For 20 crystals of space group Pmmm we calculated the mean nearest-neighbour distance and Debye temperature with PET-MAD-S 1.6 in UPET, and the results are gathered in the table below.

| crystal | mean nearest-neighbour distance (Å) | elastic Debye temperature (K) |
|---|---|---|
| HfTa3C4 | 2.236 | 471.2 |
| ScVH2 | 1.842 | 524.6 |
| NbVSi2 | 2.538 | 465.9 |
| Ta2SiGe | 2.592 | 333.5 |
| TiNbSi2 | 2.590 | 439.2 |
| TiTaSi2 | 2.580 | 406.8 |
| ZrTi3Si4 | 2.632 | 444.2 |
| Li2Al3Ag3 | 2.679 | 302.1 |
| Ti2ZnSi | 2.731 | 412.3 |
| AgPtW3Mo3 | 2.785 | 304.9 |
| Zr3GeO8 | 2.019 | 611.0 |
| TiVGe2 | 2.590 | 364.1 |
| CdHg2SnS4 | 2.756 | 214.1 |
| TaVSi2 | 2.538 | 427.7 |
| HfWO4 | 2.020 | 432.2 |
| VMoSi2 | 2.514 | 494.5 |
| CsPbICl2 | 3.136 | 103.8 |
| TaVW2 | 2.737 | 302.2 |
| AlInBi2 | 3.044 | 174.9 |
| Ti2AlGa | 2.784 | 483.2 |

Zr3GeO8 shows the highest Debye temperature in this set, 611.0 K, and CsPbICl2 the lowest, 103.8 K. The mean nearest-neighbour distance and the Debye temperature broadly move in opposite directions here, with a larger mean nearest-neighbour distance typically paired with a lower Debye temperature. The tendency does not hold for Ti2AlGa and TiTaSi2. Although the mean nearest-neighbour distance of Ti2AlGa is larger (2.784 Å against 2.580 Å), its Debye temperature is higher than that of TiTaSi2 (483.2 K against 406.8 K). Although the mean nearest-neighbour distance of CdHg2SnS4 (2.756 Å) is almost equal to that of Ti2AlGa (2.784 Å), the two crystals differ markedly in Debye temperature: 214.1 K against 483.2 K.